## Numerical results for point defects in crystals that contain magnesium: gap between filled and empty levels, defect formation energy, outward shift of the neighbours and maximum shift of a host atom

The following table holds the gap between filled and empty levels, defect formation energy, outward shift of the neighbours and maximum shift of a host atom of 17 point defects in crystals that contain magnesium. The values come from calculations in VASP 6.6.1 with PBE.

\begin{tabular}{lrrrrrr}
\hline
crystal & crystal structure & defect & gap between filled and empty levels (eV) & defect formation energy (eV) & mean outward shift of neighbours (Å) & max. shift of a host atom (Å) \\
\hline
MgGa4CdO8 & F-43m & O vacancy (next to 1 Cd and 3 Ga), cell of 27 atoms & 0.910 & 3.518 & -0.12 & 0.598 \\
MgAlGaO4 & R3m & Ga vacancy, cell of 27 atoms & 0.000 & 8.056 & 0.09 & 0.543 \\
MgHf2ZnO6 & R3 & Hf vacancy (site 1 of 2), cell of 39 atoms & 0.000 & 16.384 & 0.24 & 0.387 \\
MgZnO2 & P3m1 & O vacancy (next to 3 Mg and 1 Zn), cell of 35 atoms & 1.680 & 5.292 & -0.06 & 0.318 \\
MgZn5O6 & R3 & O vacancy (site 1 of 4), cell of 23 atoms & 1.257 & 4.187 & -0.15 & 0.270 \\
Mg4CdS5 & R3m & S vacancy (site 3 of 5), cell of 29 atoms & 1.438 & 4.298 & -0.18 & 0.254 \\
Mg2ZnCdO4 & P3m1 & Zn vacancy, cell of 31 atoms & 0.000 & 5.489 & 0.19 & 0.228 \\
Mg2Zn2CdO5 & R3m & Cd-on-Mg antisite (site 2 of 2), cell of 30 atoms & 0.651 & 3.386 & 0.20 & 0.199 \\
MgCdSn2O6 & R3 & Mg-on-Cd antisite, cell of 40 atoms & 1.701 & -3.108 & -0.12 & 0.158 \\
Mg2PCl & P3m1 & Mg vacancy (4-fold site), cell of 35 atoms & 0.000 & 3.268 & 0.06 & 0.148 \\
MgSb2O6 & P4\_2/mnm & Sb-on-Mg antisite, cell of 36 atoms & 0.000 & 6.057 & 0.09 & 0.139 \\
CaMg2As2 & P-3m1 & Ca-on-Mg antisite, cell of 30 atoms & 1.294 & -0.197 & 0.11 & 0.128 \\
MgZnH4O4 & – & H vacancy (site 1 of 2), sheet, cell of 19 atoms & 0.000 & 2.726 & 0.07 & 0.108 \\
MgCdS2 & R-3m & Mg-on-Cd antisite, cell of 28 atoms & 1.483 & -1.853 & -0.06 & 0.065 \\
MgZnSe2 & R-3m & Mg-on-Zn antisite, cell of 28 atoms & 0.503 & -1.744 & 0.04 & 0.038 \\
Mg3Zn5O8 & Pm & Mg-on-Zn antisite (site 2 of 5), cell of 32 atoms & 1.693 & -2.456 & -0.02 & 0.031 \\
MgZn3O4 & I-42m & Mg-on-Zn antisite (site 1 of 2), cell of 32 atoms & 1.400 & -2.426 & -0.02 & 0.022 \\
\hline
\end{tabular}

Of all entries, the O vacancy in MgGa4CdO8 has the largest maximum shift of a host atom (0.598 Å) and the Mg-on-Zn antisite in MgZn3O4 the smallest maximum shift of a host atom (0.022 Å). The maximum shift of a host atom and the defect formation energy tend to rise together: where the maximum shift of a host atom is larger, the defect formation energy is mostly higher as well. The tendency does not hold for the O vacancy in MgGa4CdO8 compared with the Sb-on-Mg antisite in MgSb2O6. Although the maximum shift of a host atom of the O vacancy in MgGa4CdO8 is larger, at 0.598 Å against 0.139 Å, its defect formation energy of 3.518 eV is lower than the 6.057 eV of the Sb-on-Mg antisite in MgSb2O6.